All values in this table were calculated with PBEsol, using GPAW 26.7.0. It covers the minimum optical phonon frequency, volume per atom and maximum zone-centre phonon frequency without LO shift of 10 crystals that contain arsenic.

\begin{tabular}{lrrr}
\hline
crystal & min. optical phonon at Γ (cm⁻¹) & volume per atom (Å³) & max. phonon at Γ, no LO shift (cm⁻¹) \\
\hline
GaInBiAs (Pmm2) & 30.82 & 29.77 & 213.36 \\
Al2BiAs (R3m) & 45.04 & 27.19 & 347.83 \\
Zr4As4C (I4/mmm) & -58.46 & 25.67 & 369.69 \\
Al3SbAs4 (P-43m) & 33.09 & 25.09 & 332.33 \\
SrSiAs2 (I-42d) & 68.27 & 24.81 & 401.92 \\
Al3SbAsP (P3m1) & 52.17 & 24.02 & 424.67 \\
CdSiAs2 (I-42d) & 45.29 & 23.69 & 382.57 \\
BeCdSi2As4 (I-4) & 70.77 & 21.21 & 480.93 \\
SrFe2As2 (I4/mmm) & 120.00 & 17.51 & 326.83 \\
ZnCuAs (half-Heusler) & 106.80 & 16.40 & 167.40 \\
\hline
\end{tabular}

Of all entries, GaInBiAs had the largest volume per atom (29.77 Å³) and ZnCuAs the smallest (16.40 Å³). In most cases, the crystals with the larger volume per atom showed the lower minimum optical phonon frequency. The trend did not hold for SrSiAs2 compared with CdSiAs2. Although SrSiAs2 had the larger volume per atom (24.81 Å³ versus 23.69 Å³), its minimum optical phonon frequency (68.27 cm⁻¹) was higher than that of CdSiAs2 (45.29 cm⁻¹).

For the phonon data in the table, a negative sign marked an imaginary frequency. A structure with such a mode was not stable in this form.